Formation energy, volume per atom and density of states near the Fermi level of crystals that contain arsenic

The table lists the formation energy, volume per atom and density of states near the Fermi level of 6 crystals that contain arsenic, calculated with PBEsol in the unnamed plane-wave code. The calculations do not provide the mean atomic mass. It is obtained from the formula of each crystal.

```
crystal       structure  formation energy (eV/atom)  volume per atom (Å³)  DOS within 0.2 eV of the Fermi level (states/eV per atom)  mean atomic mass (u)
NiAs        zinc blende                        0.08                17.713                                                       0.78                    67
AlNi5As          P4/mmm                       -0.40                11.746                                                       0.20                    56
Ca2Al3As3          P4mm                       -0.45                19.985                                                       0.25                    48
Zn2Ni2BiAs         P4mm                       -0.05                15.282                                                       0.44                    89
GaInAsN            P3m1                        0.18                18.596                                                       0.34                    68
Ni3As          P6_3/mmc                       -0.17                11.097                                                       0.90                    63
```

In most cases, the crystals with the higher mean atomic mass also have the higher formation energy. A departure from this pattern appears for Zn2Ni2BiAs and NiAs. The mean atomic mass is higher for Zn2Ni2BiAs (89 u) than for NiAs (67 u), yet the formation energy is lower for Zn2Ni2BiAs (-0.05 eV/atom) than for NiAs (0.08 eV/atom).